The table below gives the density of states near the Fermi level, degree of spin polarisation near the Fermi level and net spin moment per atom of 9 crystals that contain sulfur, calculated with PBE in FLEUR. Before these calculations, all structures were relaxed with PBE+D3(BJ). The column for mean atomic mass needs no calculation, since the formula determines it.

| crystal | structure | DOS within 0.2 eV of the Fermi level (states/eV per atom) | mean atomic mass (u) | degree of spin polarisation (%) | net moment per atom (μB) |
|---|---|---|---|---|---|
| V2Se3S | P3m1 | 0.416 | 62 | 26.8 | 0.27 |
| ReMoSeS3 | P3m1 | 0.597 | 76 | 2.4 | 0.02 |
| HfVS4 | P2/m | 0.463 | 60 | 85.3 | 0.17 |
| VSnSeS3 | P3m1 | 0.395 | 57 | 75.3 | 0.18 |
| VSnSe2S2 | C2/m | 0.556 | 65 | 48.2 | 0.13 |
| NbReS4 | P-6m2 | 0.707 | 68 | 10.8 | 0.04 |
| VMoSe3S | P3m1 | 0.328 | 69 | 42.0 | 0.13 |
| VMoS4 | P-6m2 | 0.322 | 46 | 35.5 | 0.12 |
| NiPS3 | C2/m | 0.273 | 37 | 1.9 | 0.39 |

On the whole, the net spin moment per atom and the mean atomic mass move in opposite directions: a larger net spin moment per atom mostly goes with a lower mean atomic mass. The trend does not hold for V2Se3S and VMoS4. Although V2Se3S has a larger net spin moment per atom (0.27 μB versus 0.12 μB), its mean atomic mass is higher, at 62 u compared with 46 u. On average, the net spin moment per atom is 0.09 μB for the 3 crystals that contain molybdenum, and 0.20 μB for the rest.